**Maximum gap near the Fermi level and maximum atomic spin moment of point defects in crystals that contain nickel**

Below are the maximum gap near the Fermi level and maximum atomic spin moment of 12 point defects in crystals that contain nickel. All values were calculated with r2SCAN+rVV10, using the unnamed code.

| crystal | crystal structure | defect | max. gap near the Fermi level (eV) | max. spin moment of an atom (μB) |
|---|---|---|---|---|
| MnNiHO3 | Cmc2_1 | Al-doped, cell of 24 atoms | 1.626 | 3.366 |
| MnNiF6 | R-3 | Sn-doped, cell of 32 atoms | 1.785 | 2.653 |
| NiSnF6 | R-3 | Pt-doped, cell of 32 atoms | 2.217 | 1.768 |
| NiO | rock salt | Br-doped, cell of 32 atoms | 0.299 | 1.702 |
| Ta2NiO6 | P4_2/mnm | Cu-doped, cell of 36 atoms | 0.930 | 1.687 |
| KNiF3 | cubic perovskite | Ni vacancy, cell of 39 atoms | 1.765 | 1.684 |
| Ni2SiO4 | spinel | As-doped, cell of 56 atoms | 1.046 | 1.682 |
| NiIClO8 | R3 | N-doped, cell of 33 atoms | 1.198 | 1.664 |
| MgNiO3 | R-3 | H interstitial, cell of 41 atoms | 1.024 | 0.847 |
| Mg6NiO8 | Fm-3m | Li interstitial, cell of 61 atoms | 0.646 | 0.836 |
| BaNiO2 | Cmcm | 6.25% Al | 0.473 | 0.496 |
| ScNiSb | half-Heusler | Sb vacancy, cell of 47 atoms | 0.212 | 0.053 |

The largest maximum atomic spin moment belongs to Al-doped MnNiHO3 (3.366 μB), the smallest maximum atomic spin moment to the Sb vacancy in ScNiSb (0.053 μB). A larger maximum atomic spin moment generally goes with a larger maximum gap near the Fermi level. Br-doped NiO and N-doped NiIClO8 run against this tendency. Br-doped NiO has the larger maximum atomic spin moment, 1.702 μB against 1.664 μB, but its maximum gap near the Fermi level, 0.299 eV, is smaller than the 1.198 eV of N-doped NiIClO8. The maximum atomic spin moment is almost equal for Cu-doped Ta2NiO6 and the Ni vacancy in KNiF3, at 1.687 μB and 1.684 μB. Their maximum gap near the Fermi level differs clearly: 0.930 eV against 1.765 eV.